**Calculated band gaps of crystals that contain iodine**

The table contains 15 crystals that contain iodine together with their band gaps, which were calculated with PBEsol in ABINIT. Keep in mind where the structures come from. They were relaxed earlier with PBE. The mean atomic mass is listed for reference. It was not computed. It is fixed by the formula.

| crystal | structure | mean atomic mass (u) | band gap (eV) |
|---|---|---|---|
| Cs5ICl4 | P4/mmm | 93.3 | 3.97 |
| Rb5ICl4 | P4/mmm | 69.6 | 3.76 |
| K5ICl4 | P4/mmm | 46.4 | 3.74 |
| KI | rock salt | 83.0 | 3.71 |
| CsRbMg2I6 | P-6m2 | 102.8 | 3.04 |
| KAs4IO6 | P6/mmm | 46.8 | 2.30 |
| K2Zn3P2I2 | Ima2 | 65.6 | 2.18 |
| LaI3 | P6_3/m | 129.9 | 2.18 |
| RbAgI2 | P-3m1 | 111.8 | 2.01 |
| Li2LuInI6 | Fm-3m | 106.5 | 1.69 |
| CsPbI3 | cubic perovskite | 144.2 | 1.40 |
| Cs2HgPdI6 | I4/mmm | 133.4 | 0.88 |
| CsRbHgPdI6 | I-4m2 | 128.7 | 0.85 |
| Rb2HgPdI6 | I4/mmm | 123.9 | 0.83 |
| Cs2Au2IBr5 | Fmm2 | 118.6 | 0.62 |

Which crystal has the largest band gap? It is Cs5ICl4, at 3.97 eV. The smallest belongs to Cs2Au2IBr5, at 0.62 eV. The band gap and the mean atomic mass tend to move in opposite directions in this table. A crystal with a larger band gap will most often have a lower mean atomic mass. A few may break the pattern. Not every pair follows the trend. For Cs5ICl4 the band gap is 3.97 eV and the mean atomic mass is 93.3 u. For KAs4IO6 they are 2.30 eV and 46.8 u. So Cs5ICl4 has the larger band gap, but its mean atomic mass is higher. Split the table in two. The 3 crystals that contain chlorine have a mean band gap of 3.82 eV. The others have a mean of 1.81 eV.